### Computed defect formation energy, outward shift of the neighbours and maximum shift of a host atom for a set of point defects in crystals that contain lanthanum

Calculations with MACE-MPA-0+D3(BJ) in MACE gave the defect formation energy, outward shift of the neighbours and maximum shift of a host atom of the 9 point defects in crystals that contain lanthanum shown below.

```
crystal     crystal structure                                                                defect  defect formation energy (eV)  mean outward shift of neighbours (Å)  max. shift of a host atom (Å)
BaLaAlO4                 I4mm                                          Al vacancy, cell of 34 atoms                         9.918                                  0.21                          0.479
La2SeO2                  C2/m  O vacancy, +1% biaxial strain in the (10-10) plane, cell of 29 atoms                         6.593                                  0.15                          0.161
LaSc3N4                  Cmmm                   N vacancy (next to 2 La and 4 Sc), cell of 31 atoms                         2.104                                  0.09                          0.230
NaLaBiI                P4/mmm                                           I vacancy, cell of 31 atoms                         3.672                                  0.06                          0.066
KLaTi2O6                 Amm2                                           K vacancy, cell of 39 atoms                         3.871                                  0.02                          0.218
LaScNb2O8                 I-4                             O vacancy (site 2 of 2), cell of 23 atoms                         5.140                                 −0.01                          0.302
LaAlO3                 I4/mcm                                   Al-on-La antisite, cell of 40 atoms                         5.605                                 −0.07                          0.548
La3CuGeSe7               P6_3                            Se vacancy (site 3 of 3), cell of 23 atoms                         1.803                                 −0.39                          0.398
La4Se3O4                 Amm2                            Se vacancy (5-fold site), cell of 32 atoms                         0.989                                 −1.21                          1.279
```

The outward shift of the neighbours ranges from −1.21 Å for the Se vacancy in La4Se3O4 to 0.21 Å for the Al vacancy in BaLaAlO4. Crystals with a higher defect formation energy tend to have a larger outward shift of the neighbours as well. Compare the Al-on-La antisite in LaAlO3 and the N vacancy in LaSc3N4. The defect formation energy is higher for the Al-on-La antisite in LaAlO3 (5.605 eV) than for the N vacancy in LaSc3N4 (2.104 eV), while the outward shift of the neighbours is smaller for the Al-on-La antisite in LaAlO3 (−0.07 Å) than for the N vacancy in LaSc3N4 (0.09 Å).

The energies refer to neutral defects, with the pure elements as the source and sink of atoms.